Volume per atom and density for a set of crystals of space group R3m

For this exercise we took 12 crystals of space group R3m and calculated their volume per atom and density with r2SCAN+SOC, using the unnamed code. The results are in the table. The mean atomic mass depended only on the formula, so it was not part of the calculated results.

```
crystal,mean atomic mass (u),volume per atom (Å³),density (g/cm³)
Al5In2Sb2As5,70,26.1,4.465
Ga3InBBi5,138,31.4,7.302
In4SbAsP2,90,28.7,5.199
MgZnIN,58,17.1,5.589
ZnInAsTe,96,28.6,5.556
Ti7TaC4,47,13.4,5.822
HgZnTe2,130,31.8,6.813
Si6GeC,32,18.1,2.896
ZnInPTe,85,27.1,5.192
Al5Ga2Sb2As5,64,24.5,4.319
Ga4SbAsP2,67,22.9,4.870
Al4SbAsP2,46,23.2,3.284
```

Looking down the volume per atom column, we found the largest value for HgZnTe2 (31.8 Å³) and the smallest for Ti7TaC4 (13.4 Å³). The mean atomic mass and the volume per atom tended to move together. Crystals whose mean atomic mass was higher mostly had a volume per atom that was larger. Not all crystals followed this. Compared with Al4SbAsP2, MgZnIN had a higher mean atomic mass, 58 u against 46 u, and still a smaller volume per atom, 17.1 Å³ against 23.2 Å³. The tendency did not hold for Ti7TaC4 and Si6GeC either. Although Ti7TaC4 had a higher mean atomic mass (47 u, compared with 32 u for Si6GeC), its volume per atom (13.4 Å³) was smaller than that of Si6GeC (18.1 Å³). We then looked at a series in which one element moved down its group while the rest stayed the same: Al4SbAsP2 23.2 Å³, Ga4SbAsP2 22.9 Å³, In4SbAsP2 28.7 Å³. Here the volume per atom went up at some steps and down at others.